For 12 crystals of space group P2/m that contain oxygen we calculated the net spin moment per atom and volume per atom with PBE+U in VASP, and the results are gathered in the table below. Note on the columns: the mean atomic mass follows from the formula alone and does not depend on the calculations.

\begin{tabular}{lrrr}
\hline
crystal & net moment per atom (μB) & mean atomic mass (u) & volume per atom (Å³) \\
\hline
Na4Cr3NiO8 & 0.62 & 27.16 & 10.66 \\
Na3TiFe3O8 & 0.33 & 27.49 & 11.66 \\
Ba4MgCr5O15 & 0.40 & 42.94 & 12.21 \\
Na4Mn7CoO16 & 0.93 & 28.27 & 11.61 \\
Fe3Pb2O5 & 0.00 & 66.19 & 14.99 \\
VMn3Ag4O8 & 0.88 & 48.45 & 13.08 \\
Fe4PtO5 & 0.40 & 49.85 & 12.84 \\
Mn4PtO5 & 0.01 & 49.48 & 13.32 \\
Na4MnFe3O8 & 0.06 & 27.65 & 11.01 \\
CrFe5O8 & 0.71 & 32.80 & 11.12 \\
Li3Ni3SiO8 & 0.07 & 23.53 & 8.98 \\
Sr4CaMn5O15 & 0.15 & 36.21 & 11.53 \\
\hline
\end{tabular}

Of all the crystals in the table, Na4Mn7CoO16 has the largest net spin moment per atom at 0.93 μB, while Fe3Pb2O5 has the smallest at 0.00 μB. Knowing the net spin moment per atom of a crystal here does not tell you much about its mean atomic mass, since the two are not related in any obvious way.